# Results for crystals of space group P3m1: densities of states near the Fermi level

The following values are calculated, not measured: densities of states near the Fermi level for 20 crystals of space group P3m1, obtained with PBEsol in GPAW. Structural relaxation was carried out separately, with r2SCAN, prior to these calculations. The mean atomic mass follows from the formula alone and was not calculated.

```
crystal     DOS within 0.2 eV of the Fermi level (states/eV per atom)  mean atomic mass (u)
Ru2Mo2CN3                                                       0.826                    56
Zr5TaC4                                                         0.532                    69
GaIn2Te2Se                                                      0.372                   106
NbWSi2C4                                                        0.372                    48
HfNb3Al2C2                                                      0.371                    67
NbMoN2                                                          0.330                    54
InBSbP                                                          0.329                    70
HfTa3Al2C2                                                      0.326                   100
PbC5                                                            0.165                    45
SnC5                                                            0.160                    30
Ge3C                                                            0.160                    57
GaInSbP                                                         0.142                    84
Ga2AsN                                                          0.119                    57
Si3Ge2SnC2                                                      0.107                    47
Ga3AsN2                                                         0.107                    52
Si7Sn                                                           0.094                    39
Ge3Sn                                                           0.080                    84
AlGa2PN2                                                        0.068                    38
Ga3Sb2As                                                        0.034                    88
Ga3SbAsP                                                        0.029                    73
```

The density of states near the Fermi level ranges from 0.029 states/eV per atom for Ga3SbAsP to 0.826 states/eV per atom for Ru2Mo2CN3. The density of states near the Fermi level and the mean atomic mass vary largely independently of each other in these data. Although the density of states near the Fermi level is almost identical for GaIn2Te2Se (0.372 states/eV per atom) and HfNb3Al2C2 (0.371 states/eV per atom), the mean atomic mass differs markedly: 106 u against 67 u.